The table covers 9 crystals that contain oxygen. Its columns give the density, minimum direct gap and effective electron mass, as calculated with WC in SIESTA 5.4.2.

```
crystal               density (g/cm³)  minimum direct gap (eV)  electron mass (mₑ)
SnSiO4 (I4_1/amd)                5.34                     1.76                 0.3
ScAlGaInO6 (R3)                  5.47                     2.89                 0.3
ScAlGa2O6 (R3)                   5.13                     3.95                 0.4
Si3GeO8 (Immm)                   4.73                     3.38                 0.4
Ba2ScGaO4F2 (I4/mmm)             6.02                     3.30                 0.5
BaCaZr2O6 (Amm2)                 5.27                     3.59                 0.7
LaLuAl2O6 (Imm2)                 7.35                     4.31                 0.9
AgReO4 (I4_1/a)                  7.32                     1.98                 1.0
HfO2 (P2_1/c)                   10.24                     3.99                 1.3
```

The density ranges from 4.73 g/cm³ for Si3GeO8 to 10.24 g/cm³ for HfO2. Most crystals with a larger effective electron mass also show a higher density. The tendency does not hold for ScAlGa2O6 and SnSiO4. The effective electron mass of ScAlGa2O6 is larger: 0.4 mₑ against 0.3 mₑ. But its density is lower: 5.13 g/cm³ against 5.34 g/cm³.